Listed below are 13 crystals of space group P-6m2 together with their bulk modulus, elastic constant C11, volume per atom and density, as calculated with MACE-MPA-0 using MACE.

```
crystal	bulk modulus (GPa)	C11 (GPa)	volume per atom (Å³)	density (g/cm³)
KZn4PO3	67	145	16.43	4.262
VMnFe4	122	242	11.96	7.617
GdGaGe	76	124	21.20	7.822
AlGaMo4C2	182	293	13.26	7.899
AlCu6Rh	143	199	12.57	8.441
Al3Cu3Ir2	155	238	14.78	9.213
Cr3Fe3Bi2	38	43	16.39	9.388
MnCoRh6	214	395	13.70	11.081
CuRu3	255	465	13.55	11.237
TaMoN2	380	580	10.52	12.032
Co2Ru4WMo	293	431	13.67	12.178
PtRu9	335	637	14.03	13.078
AlGaW4C2	217	328	13.16	13.501
```

With 637 GPa, the elastic constant C11 of PtRu9 is the highest in the table. That of Cr3Fe3Bi2, 43 GPa, is the lowest. For most pairs of crystals, the one with the higher bulk modulus also has the higher elastic constant C11. One counterexample is GdGaGe, whose bulk modulus of 76 GPa is higher than that of KZn4PO3 (67 GPa). Its elastic constant C11 of 124 GPa is nevertheless lower than the 145 GPa found for KZn4PO3. A mean elastic constant C11 of 511 GPa is found for the 3 crystals that contain ruthenium, compared with 259 GPa for the rest.